Using VASP 6.6.1 at the mBJ level, the maximum atomic spin moment and gap between filled and empty levels were obtained for 16 point defects in crystals that contain aluminium. They are listed below. The geometries used here come from relaxations with r2SCAN.

| crystal | crystal structure | defect | max. spin moment of an atom (μB) | gap between filled and empty levels (eV) |
|---|---|---|---|---|
| AlIn3P4 | P-43m | P interstitial, cell of 33 atoms | 0.28 | 0.9 |
| MgAl4CdO8 | F-43m | Mg-on-Al antisite, cell of 28 atoms | 0.26 | 0.0 |
| Al2Ga2SiO8 | Cm | 6.25% N | 0.60 | 4.4 |
| Al5InN6 | Cm | N vacancy (site 3 of 6), cell of 35 atoms | 0.09 | 0.8 |
| Al5InAs5P | Cm | As vacancy (site 5 of 5), cell of 35 atoms | 0.07 | 0.4 |
| AlInAs2 | R3m | As vacancy (next to 3 Al and 1 In), cell of 27 atoms | 0.04 | 0.0 |
| Al2AsP | P-4m2 | As vacancy, cell of 31 atoms | 0.04 | 0.4 |
| Al3B4N7 | R3m | 4.76% C | 0.39 | 1.0 |
| ScAlInN3 | P3m1 | Zn-doped, cell of 24 atoms | 0.19 | 0.0 |
| Al2O3 | R-3c | Te-doped, cell of 40 atoms | 0.53 | 1.9 |
| YAl3O6 | R3 | 8.33% Ge | 0.43 | 0.9 |
| Al2PN | Cm | O-doped, cell of 36 atoms | 0.12 | 0.2 |
| Al2SiO5 | Pnma | N-doped, cell of 32 atoms | 0.60 | 4.4 |
| AlAs | zinc blende | Al-on-As antisite, cell of 54 atoms | 0.17 | 0.0 |
| AlN | wurtzite | H interstitial, cell of 49 atoms | 0.38 | 2.8 |
| NbAlO4 | C2/m | 25% Sn | 0.78 | 3.9 |

Splitting the table, the 6 crystals that contain oxygen average 0.53 μB in maximum atomic spin moment, while the others average 0.18 μB. Crystals with a larger maximum atomic spin moment mostly have a larger gap between filled and empty levels as well. The Mg-on-Al antisite in MgAl4CdO8 and the N vacancy in Al5InN6 go against this: the Mg-on-Al antisite in MgAl4CdO8 has the larger maximum atomic spin moment (0.26 μB against 0.09 μB), yet its gap between filled and empty levels is smaller (0.0 eV against 0.8 eV). Likewise, Zn-doped ScAlInN3 and the As vacancy in Al5InAs5P do not follow the pattern. Zn-doped ScAlInN3 has the larger maximum atomic spin moment, 0.19 μB against 0.07 μB. Its gap between filled and empty levels, however, is smaller than the one obtained for the As vacancy in Al5InAs5P: 0.0 eV compared with 0.4 eV.